## The Poisson's ratio and band gap of crystals that contain strontium

The table lists the Poisson's ratio and band gap of 13 crystals that contain strontium, calculated with PBE in SIESTA.

```
crystal                    Poisson's ratio  band gap (eV)
Sr6BiSbN2 (Fm-3m)                   0.1725           0.24
Ba4Sr (I4/m)                        0.1952           0.00
SrTi2PbO6 (Fm-3m)                   0.2538           1.85
SrCa3 (Cu3Au type)                  0.3752           0.00
SrZnO2 (P4/mmm)                     0.2527           0.00
SrPbS2O6 (Pm)                       0.2926           3.66
SrZrO3 (cubic perovskite)           0.2499           3.21
SrFeO3 (cubic perovskite)           0.2416           0.00
BaSrCa2F8 (P2/m)                    0.3174           6.52
SrCdPCl (Pmm2)                      0.3273           0.00
SrHfO3 (cubic perovskite)           0.2432           3.67
BaSr3 (Fm-3m)                       0.2373           0.00
SrCuO2 (P4/mmm)                     0.2494           0.00
```

No consistent trend connects the band gap with the Poisson's ratio in this table. The Poisson's ratio is highest for SrCa3, with 0.3752, and lowest for Sr6BiSbN2, with 0.1725.